Below are calculated values for 17 crystals of space group R-3m that contain carbon. The table gives the volume per atom, elastic constant C44, elastic constant C33 and density, computed with PET-OMat-S in UPET.

| crystal | volume per atom (Å³) | C44 (GPa) | C33 (GPa) | density (g/cm³) |
|---|---|---|---|---|
| CrMoC2 | 9.51 | 158.81 | 371.24 | 7.5 |
| VMoC2 | 9.71 | 203.01 | 502.64 | 7.3 |
| ScVC2 | 10.55 | 173.20 | 395.77 | 4.7 |
| Mg3ZnC4N8 | 11.15 | 8.01 | 353.18 | 2.8 |
| Ta3Nb2C5 | 11.31 | 203.63 | 480.74 | 11.6 |
| Ta3Al4C6 | 11.36 | 137.81 | 401.62 | 8.1 |
| ScTaC2 | 11.78 | 173.47 | 426.79 | 8.8 |
| ScNbC2 | 11.89 | 165.36 | 405.05 | 5.7 |
| Hf3NbC4 | 12.22 | 189.54 | 447.89 | 11.5 |
| Zr3TaC4 | 12.53 | 186.78 | 445.30 | 8.3 |
| Zr2Hf2C3N | 12.61 | 170.68 | 439.08 | 9.7 |
| Ta2SiC | 14.07 | 17.01 | 299.05 | 11.9 |
| Nb2SiC | 14.40 | 26.31 | 207.40 | 6.5 |
| Tl4C3 | 19.92 | 20.46 | 88.88 | 10.2 |
| CaP2C | 27.49 | 3.28 | 59.34 | 1.7 |
| Na6SeC | 27.64 | 4.47 | 7.38 | 1.7 |
| SrP2C | 31.30 | 0.42 | 40.23 | 2.1 |

Crystals with a higher elastic constant C44 mostly have a higher elastic constant C33 as well. ScVC2 and ScNbC2 go against this. ScVC2 has a higher elastic constant C44 (173.20 GPa against 165.36 GPa), yet its elastic constant C33 is lower (395.77 GPa against 405.05 GPa).

Of all crystals in the table, Ta3Nb2C5 has the highest elastic constant C44 and SrP2C the lowest. Down the group, the elastic constant C44 changes direction along the way: ScVC2 173.20 GPa, ScNbC2 165.36 GPa, ScTaC2 173.47 GPa.